Density, band gap and mean nearest-neighbour distance for a set of crystals that contain aluminium

This section reports the density, band gap and mean nearest-neighbour distance of 10 crystals that contain aluminium. The values were computed at the HSE06+D3 level using VASP. The mean atomic mass is not a calculated result. It follows directly from the chemical formula.

```
crystal	structure	density (g/cm³)	band gap (eV)	mean nearest-neighbour distance (Å)	mean atomic mass (u)
AlGaTe5	Cm	5.291	1.115	2.65	105
AlIn3Se4	P1	4.943	1.611	2.52	86
Al2TeSe	P-6m2	3.805	1.721	2.54	65
Al2Se5	C2/m	4.149	2.175	2.40	64
Al3InSe4	Cm	4.011	1.971	2.46	64
Mg2Al2Se5	P-3m1	3.964	2.210	2.45	55
AlSe	P6_3/mmc	3.462	1.991	2.44	53
Mg2Al2Te2S3	P-3m1	3.499	3.035	2.42	50
AlSbCl6	C2/m	2.328	4.558	2.21	45
AlSiPS	P3m1	2.277	1.865	2.28	30
```

The mean atomic mass and the mean nearest-neighbour distance tend to increase together. The tendency does not hold for Al2Se5 and AlSe. Of the two, Al2Se5 has the higher mean atomic mass, at 64 u compared with 53 u. Its mean nearest-neighbour distance, however, is smaller: 2.40 Å compared with 2.44 Å. The mean nearest-neighbour distance ranges from 2.21 Å for AlSbCl6 to 2.65 Å for AlGaTe5.